Consider 8 films with (100) faces that contain nitrogen. For each of them, work function and density of states near the Fermi level were calculated with PBEsol, using SIESTA, and the results are collected in the table. These values were computed on structures relaxed beforehand with r2SCAN.

```
crystal	crystal structure	film	work function (eV)	DOS within 0.2 eV of the Fermi level (states/eV per atom)
RuWN(100)	P4/nmm	5.6 Å	4.9	0.9
Ta2W2CN3(100)	Imm2	4.4 Å	4.0	0.7
WMoN(100)	I-4m2	4.2 Å	4.0	0.9
Nb2CN(100)	Imm2	8.9 Å	3.7	0.6
Nb3MoCN2(100)	I4mm	10.9 Å	3.4	0.6
Zr3HfN4(100)	Imm2	7.9 Å	3.1	0.5
ZrHf3Ti2N6(100)	C2/m	9.4 Å	2.7	0.4
Hf4N3(100)	I4/mmm	6.7 Å	2.4	0.5
```

Work function and density of states near the Fermi level tend to move together here, a larger work function mostly coming with a higher density of states near the Fermi level. Compare ZrHf3Ti2N6(100) with Hf4N3(100). With 2.7 eV against 2.4 eV, ZrHf3Ti2N6(100) has the larger work function, and still its density of states near the Fermi level is lower: 0.4 states/eV per atom against 0.5 states/eV per atom.